A computational survey of distance to the site's neighbours and change in volume per atom in antimony-doped crystals that contain sulfur

The table gives the distance to the site's neighbours and change in volume per atom of 10 antimony-doped crystals that contain sulfur, all of which I computed at the MACE-MPA-0+D3(BJ) level using MACE 0.3.16.

```
crystal,crystal structure,defect,mean distance to neighbours (Å),change in volume (%)
Zn3CdS4,P3m1,"Sb-doped, cell of 32 atoms",2.63,0.757
In4TeSeS2,P3m1,"Sb-doped, −1.5% biaxial strain in the (0001) plane, cell of 32 atoms",2.78,-0.339
SnSeS,Cm,"Sb-doped, cell of 27 atoms",2.91,-0.158
WMoSe2S2,P-6m2,"Sb-doped, cell of 24 atoms",2.59,2.537
MoS2,P6_3/mmc,"Sb-doped, cell of 24 atoms",2.53,2.775
BeCdSeS,R3m,"Sb-doped, cell of 28 atoms",2.36,2.118
W2SeS3,P3m1,"Sb-doped, cell of 36 atoms",2.76,0.338
Hf3Se2S4,P-3m1,"Sb-doped, cell of 36 atoms",2.93,0.208
InS,R3m,"Sb-doped, cell of 28 atoms",2.77,1.877
WSeS,P-6m2,"Sb-doped, cell of 36 atoms",2.74,1.395
```

At the upper end of the distance to the site's neighbours values lies Sb-doped Hf3Se2S4 with 2.93 Å. At the lower end lies Sb-doped BeCdSeS with 2.36 Å. Across the table, the distance to the site's neighbours and the change in volume per atom broadly move in opposite directions.

Compare Sb-doped Hf3Se2S4 and Sb-doped In4TeSeS2. The distance to the site's neighbours of Sb-doped Hf3Se2S4 is larger (2.93 Å against 2.78 Å), but its change in volume per atom is larger (0.208 % against -0.339 %), contrary to the tendency. Sb-doped InS and Sb-doped Zn3CdS4 form a further counterexample. Here Sb-doped InS has the larger distance to the site's neighbours, 2.77 Å compared with 2.63 Å for Sb-doped Zn3CdS4, whereas its change in volume per atom, 1.877 %, is larger than the 0.757 % found for Sb-doped Zn3CdS4. Sb-doped W2SeS3 and Sb-doped InS have nearly the same distance to the site's neighbours (2.76 Å and 2.77 Å) but clearly different changes in volume per atom (0.338 % and 1.877 %).